## Band gap and electron affinity of films with (11-20) faces that contain oxygen

This table gathers calculated band gap and electron affinity for 12 films with (11-20) faces that contain oxygen. The calculations were done in CP2K 2026.2 with PBE. The crystal structures had been relaxed with PBEsol before these calculations.

```
crystal              crystal structure                    film  band gap (eV)  electron affinity (eV)
SrAs2O6(11-20)                   P-31m                   9.8 Å          2.547                    4.84
Mg3Zn5Ni2O10(11-20)                  –  8 Å, Ni at the surface          0.314                    4.89
LiBiO3(11-20)                     R-3c                   8.1 Å          0.149                    7.15
La2MgTiO6(11-20)                   R-3                  11.1 Å          3.235                    2.77
NaNbO3(11-20)                      R3c                   5.5 Å          3.353                    2.44
Ti2SiO3(11-20)                       –  8 Å, Si at the surface          0.371                    3.93
MgZnO2(11-20)                        –  8 Å, Mg at the surface          0.865                    3.84
ZnCdO2(11-20)                      R3m                   8.4 Å          0.801                    4.86
AlInCu2O4(11-20)                  R-3m                   7.7 Å          0.204                    4.18
ScAlMgO4(11-20)                    R3m                   8.1 Å          3.707                    1.88
ScAlO3(11-20)                      R3c                  10.1 Å          3.885                    2.87
CaAlInO4(11-20)                    R3m                   8.5 Å          1.960                    2.91
```

The band gap spans from 0.149 eV for LiBiO3(11-20) to 3.885 eV for ScAlO3(11-20). Crystals with a larger electron affinity mostly have a smaller band gap. Not every pair fits. SrAs2O6(11-20) has an electron affinity of 4.84 eV and Ti2SiO3(11-20) one of 3.93 eV, so the electron affinity of SrAs2O6(11-20) is larger, but the band gap of SrAs2O6(11-20) is larger: 2.547 eV, compared with 0.371 eV for Ti2SiO3(11-20). Among the crystals that contain zinc, 3 in all, the mean band gap is 0.660 eV, while the remaining crystals average 2.157 eV. A similar electron affinity does not mean a similar band gap: SrAs2O6(11-20) has 4.84 eV and ZnCdO2(11-20) has 4.86 eV, but their band gaps are 2.547 eV and 0.801 eV.